We calculated the elastic constant C44 and shear modulus for 14 crystals that contain antimony with SevenNet-0 in SevenNet. The results are given in the table. Calculations of this kind did not show whether all of these crystals can be made, and some of them exist only on paper.

<table>
<tr><th>crystal</th><th>structure</th><th>C44 (GPa)</th><th>shear modulus (GPa)</th></tr>
<tr><td>Cd2SbBr</td><td>P3m1</td><td>5</td><td>5.98</td></tr>
<tr><td>AlGaIn2Sb4</td><td>P3m1</td><td>13</td><td>13.20</td></tr>
<tr><td>AlGa3In2Sb6</td><td>P3m1</td><td>13</td><td>13.57</td></tr>
<tr><td>NiSb3</td><td>Im-3</td><td>12</td><td>15.73</td></tr>
<tr><td>LiLuRhSb</td><td>F-43m</td><td>47</td><td>20.88</td></tr>
<tr><td>AlGaSbP</td><td>P3m1</td><td>18</td><td>21.48</td></tr>
<tr><td>ZrNi2Sb</td><td>P6_3/mmc</td><td>41</td><td>31.51</td></tr>
<tr><td>TiCrCo2Sb2</td><td>R3m</td><td>37</td><td>34.71</td></tr>
<tr><td>LuNiSb</td><td>half-Heusler</td><td>30</td><td>35.09</td></tr>
<tr><td>In3SbO6</td><td>R3</td><td>44</td><td>41.54</td></tr>
<tr><td>TiNiSb</td><td>half-Heusler</td><td>40</td><td>43.79</td></tr>
<tr><td>NiSb2O6</td><td>P-31m</td><td>47</td><td>56.98</td></tr>
<tr><td>Sn2Sb2O7</td><td>Fd-3m</td><td>60</td><td>65.01</td></tr>
<tr><td>BSbO4</td><td>I4_1/amd</td><td>115</td><td>112.69</td></tr>
</table>

Reading down the column, we found the highest elastic constant C44 for BSbO4 (115 GPa) and the lowest elastic constant C44 for Cd2SbBr (5 GPa). The table showed a tendency for the elastic constant C44 to be higher in crystals whose shear modulus was higher.

Comparing LuNiSb with LiLuRhSb gave a counterexample. The shear modulus of LuNiSb, 35.09 GPa, was higher than that of LiLuRhSb, 20.88 GPa, whereas its elastic constant C44, 30 GPa, was lower than the 47 GPa found for LiLuRhSb. Taking only the 4 crystals that contain oxygen, we obtained a mean elastic constant C44 of 66 GPa, compared with 26 GPa for all others.